Density, formation energy, density of states near the Fermi level and volume per atom of crystals of space group Pm

The table lists the density, formation energy, density of states near the Fermi level and volume per atom of 13 crystals of space group Pm, calculated with PBE in VASP.

| crystal | density (g/cm³) | formation energy (eV/atom) | DOS within 0.2 eV of the Fermi level (states/eV per atom) | volume per atom (Å³) |
|---|---|---|---|---|
| ZnCdCu2O4 | 5.839 | −0.76 | 0.8 | 13.1 |
| Al4CoNiPt2 | 9.099 | −0.68 | 0.4 | 14.0 |
| CoPt3Si4 | 10.913 | −0.66 | 0.3 | 14.4 |
| CoPd3Si4 | 7.183 | −0.53 | 0.3 | 14.2 |
| CoNi3Si4 | 5.960 | −0.52 | 0.3 | 12.1 |
| HfCoPt2Si4 | 9.983 | −0.49 | 0.4 | 15.4 |
| Nb3MoSi4 | 6.631 | −0.48 | 0.6 | 15.2 |
| Ni3PtSi2Sn2 | 8.926 | −0.40 | 0.3 | 15.5 |
| Ni3Pd3Sn2 | 10.256 | −0.29 | 0.6 | 14.8 |
| Cu3Au2PdSn2 | 11.531 | −0.11 | 0.3 | 16.7 |
| Au2PTe3I2 | 7.193 | −0.08 | 0.3 | 30.6 |
| Ta3AgW4 | 16.916 | 0.15 | 0.7 | 17.0 |
| GeSn2Pb4C | 8.467 | 0.40 | 0.4 | 28.2 |

Crystals with a higher formation energy mostly had a larger volume per atom as well. One exception was CoNi3Si4: its formation energy was higher than that of Al4CoNiPt2 (−0.52 eV/atom against −0.68 eV/atom), yet its volume per atom was smaller (12.1 Å³ against 14.0 Å³). A further case was recorded for Ni3Pd3Sn2 and HfCoPt2Si4: although the formation energy of Ni3Pd3Sn2 (−0.29 eV/atom) was higher than that of HfCoPt2Si4 (−0.49 eV/atom), the volume per atom of Ni3Pd3Sn2 (14.8 Å³) was smaller than that of HfCoPt2Si4 (15.4 Å³). Averaged over the 5 crystals that contain cobalt, the formation energy was −0.58 eV/atom. For the remaining crystals the mean was −0.20 eV/atom.